## Data set: crystals of two elements and their maximum atomic spin moment and density

The maximum atomic spin moment and density of 10 crystals of two elements are given below. These values come from calculations with revPBE in the unnamed plane-wave code.

```
crystal   structure  max. spin moment of an atom (μB)  density (g/cm³)
TiSi2      fluorite                               0.3             3.23
MoO2         rutile                               1.2             6.01
CoRu           R-3m                               1.5            10.46
CoIr           R-3m                               1.7            15.90
CoRh           R-3m                               1.8            10.38
CoPd           R-3m                               2.0            10.02
CrN       rock salt                               2.3             5.99
Au7Mo         Im-3m                               2.7            16.55
FeIr3    Cu3Au type                               2.9            18.54
FeAu7         Im-3m                               3.1            16.68
```

Look at the column for the maximum atomic spin moment. Its largest entry, 3.1 μB, is that of FeAu7. Its smallest entry, 0.3 μB, is that of TiSi2. Next we compare the maximum atomic spin moment with the density. Crystals with a larger maximum atomic spin moment mostly have a higher density as well.

An exception to the trend: CrN has a larger maximum atomic spin moment than CoRu (2.3 μB against 1.5 μB), but a lower density (5.99 g/cm³ against 10.46 g/cm³). We find the same kind of exception for CoPd and CoIr. Here CoPd has the larger maximum atomic spin moment, 2.0 μB compared with 1.7 μB. Its density should then follow the tendency. Instead, the density of CoPd is lower, at 10.02 g/cm³ compared with 15.90 g/cm³ for CoIr.